What follows is a table of electron affinity, band gap and ionisation energy for 7 sheets that contain tin, computed with HSEsol in VASP 6.6.1. The crystal structures themselves had been relaxed beforehand with a different method, PBE+D3(BJ).

```
crystal,form,electron affinity (eV),band gap (eV),ionisation energy (eV)
GeSnSe4,2 layers,5.61,0.684,6.29
GeSn3Se8,single layer,5.42,1.006,6.43
ZrSnS4,single layer,6.18,1.012,7.19
SnSe2,5 layers,5.30,1.096,6.40
SnSeS,2 layers,5.09,1.448,6.56
SnS2,"parallel, S over S",5.13,2.237,7.37
SnO2,single layer,5.53,4.183,9.71
```

As a rough guide, the crystals whose ionisation energy is higher are mostly also the ones whose band gap is larger. An example that does not fit is GeSn3Se8, whose ionisation energy of 6.43 eV is higher than the 6.40 eV of SnSe2, while its band gap, at 1.006 eV, is smaller than the 1.096 eV of SnSe2. The band gap ranges from 0.684 eV for GeSnSe4 up to 4.183 eV for SnO2.